## Data set: density and minimum direct gap of crystals that contain silver

This data set lists the density and minimum direct gap of 9 crystals that contain silver. All values were calculated with GFN1-xTB in tblite 0.8.0.

```
crystal           density (g/cm³)  minimum direct gap (eV)
LiAg3I4 (C2/m)               6.19                     1.95
MgAg6Cl8 (Fm-3m)             4.77                     1.98
Ag5AuCl6 (R3)                4.74                     2.08
Ag2BrCl (P4/nmm)             5.84                     2.58
Cu5AgI6 (Pm)                 5.36                     2.63
Ag2IBr (P4/nmm)              6.47                     2.64
NaAg3I4 (P-43m)              4.80                     2.89
CuAgHgI4 (P222)              5.75                     2.94
LiAg3Cl4 (P-43m)             3.98                     3.07
```

No consistent link between minimum direct gap and density is apparent in these data. Averaged over the 4 entries that contain chlorine, the density is 4.83 g/cm³, compared with 5.71 g/cm³ for the rest. At 6.47 g/cm³, the density of Ag2IBr is the highest in the table, whereas that of LiAg3Cl4, at 3.98 g/cm³, is the lowest.